Below are the calculated density and volume per atom of 20 crystals that contain nitrogen. The calculations used PBEsol as implemented in CP2K. The mean atomic mass in the table comes from the formula of each crystal rather than from the calculations.

```
crystal,structure,mean atomic mass (u),density (g/cm³),volume per atom (Å³)
W3MoN4,P-6m2,87.9,14.553,10.0
TaRuN,P4/nmm,98.7,13.985,11.7
Hf3NbN4,Pm-3m,85.6,12.738,11.2
ZrHfCN,Cm,73.9,10.129,12.1
ZrRu2MoN2,P4mm,69.6,9.196,12.6
NbMoN2,P-3m1,54.2,8.711,10.3
NbN,NiAs type,53.5,8.319,10.7
NaTaN2,R-3m,58.0,8.173,11.8
ZrNbCN,P4/mmm,52.5,7.527,11.6
ScInN2,Pmmm,46.9,6.488,12.0
InAlN2,P4/mmm,42.5,6.450,10.9
Ga4InN5,R3m,46.4,6.220,12.4
InBAsN,R3m,53.6,5.899,15.1
Ga2AsN,Cm,57.1,5.653,16.8
CsRbRe2N4F4,C2,60.2,5.546,18.0
Ti3N2,R-3m,34.3,5.182,11.0
LaSc2AlN4,P2/m,39.0,5.118,12.6
TiN,Cm,30.9,4.969,10.3
Ca6AuSiN2,Fm-3m,49.4,3.750,21.9
AlPN2,R3m,21.5,3.405,10.5
```

Crystals with a higher mean atomic mass tend to have a higher density as well, though not in every case. A departure from this pattern is seen for CsRbRe2N4F4 and ZrNbCN. Their mean atomic masses are 60.2 u and 52.5 u, so CsRbRe2N4F4 has the higher mean atomic mass, but the densities are 5.546 g/cm³ and 7.527 g/cm³, so the density of CsRbRe2N4F4 is lower. CsRbRe2N4F4 is less dense than ZrNbCN even though its atoms are heavier on average. The reason is that the volume per atom of CsRbRe2N4F4 is 18.0 Å³, compared with 11.6 Å³ for ZrNbCN, and in the ratio that defines density this larger volume wins out. The 3 crystals that contain molybdenum have a mean density of 10.820 g/cm³, compared with 7.032 g/cm³ for the others.